# Computed values for crystals of space group P-62m: volume per atom, effective electron mass and lattice parameter c

This table lists the volume per atom, effective electron mass and lattice parameter c of 6 crystals of space group P-62m. All values were calculated with PBE in Quantum ESPRESSO 7.5. PBE usually gives volumes slightly larger than measured. Densities therefore come out slightly too low.

| crystal | volume per atom (Å³) | electron mass (mₑ) | c (Å) |
|---|---|---|---|
| K5NaTe3 | 45.06 | 0.24 | 5.05 |
| K5NaS3 | 33.77 | 0.32 | 4.68 |
| Mg6Te3Se2S | 23.29 | 0.33 | 6.67 |
| NaS | 23.14 | 0.38 | 5.40 |
| Sc5GaN6 | 13.17 | 0.48 | 4.51 |
| KS | 31.45 | 0.52 | 5.92 |

A rough rule holds in this set. A larger volume per atom tends to come with a smaller effective electron mass. Treat it as a tendency only. Here is a case that breaks the rule. KS has a volume per atom of 31.45 Å³, NaS one of 23.14 Å³. So the volume per atom is larger for KS. Its effective electron mass is 0.52 mₑ, though, and that is larger than 0.38 mₑ for NaS. Now group the crystals. Take the 3 that contain sodium. Their effective electron mass averages 0.31 mₑ. For the rest, the average is 0.44 mₑ. In this set, KS has the largest effective electron mass: 0.52 mₑ. K5NaTe3 lies at the other end, with 0.24 mₑ.